What you see in the table are the surface energy and mean nearest-neighbour distance of 13 films with (010) faces that contain gallium, calculated with PET-MAD-S 1.6 using UPET.

| crystal | crystal structure | film | surface energy (J/m²) | mean nearest-neighbour distance (Å) |
|---|---|---|---|---|
| ZnGa8Pt(010) | C222 | 5.8 Å | 0.78 | 2.5764 |
| Ga2Te3(010) | Cc | 6.4 Å | 0.28 | 2.5690 |
| Ga(010) | Cmce | 15.3 Å | 1.03 | 2.5549 |
| Ga5Sb2As3(010) | Cm | 4.2 Å | 0.50 | 2.4547 |
| GaAlAs2(010) | Cm | 10.1 Å | 0.77 | 2.4387 |
| GaIn2AsP2(010) | Cc | 12.3 Å | 0.67 | 2.4349 |
| Al2GaAsP2(010) | Imm2 | 11.8 Å | 1.03 | 2.3634 |
| AlGa2P2N(010) | Cm | 7.3 Å | 0.85 | 2.0318 |
| Ga2AsN(010) | Cm | 5.3 Å | 0.79 | 2.0209 |
| Sc2GaInN4(010) | P2_1/m | 6.3 Å | 2.08 | 2.0011 |
| ScGaN2(010) | Pmc2_1 | 17.8 Å | 1.86 | 1.9776 |
| AlGa3PN3(010) | Cm | 6.7 Å | 0.93 | 1.9184 |
| GaAlN2(010) | Pmc2_1 | 16.3 Å | 1.91 | 1.8778 |

In general, a larger mean nearest-neighbour distance comes with a lower surface energy in this table, with some exceptions. Ga(010) and Ga2AsN(010) go against the trend. Ga(010) has the larger mean nearest-neighbour distance of the two (2.5549 Å versus 2.0209 Å), but its surface energy of 1.03 J/m² is higher than the 0.79 J/m² we get for Ga2AsN(010). Comparing ZnGa8Pt(010) with Ga5Sb2As3(010) likewise goes against the trend. With 2.5764 Å, ZnGa8Pt(010) has a larger mean nearest-neighbour distance than Ga5Sb2As3(010) at 2.4547 Å, but ZnGa8Pt(010) ends up with a surface energy of 0.78 J/m², which is higher than the 0.50 J/m² we get for Ga5Sb2As3(010). The mean nearest-neighbour distance spans from 1.8778 Å for GaAlN2(010) up to 2.5764 Å for ZnGa8Pt(010).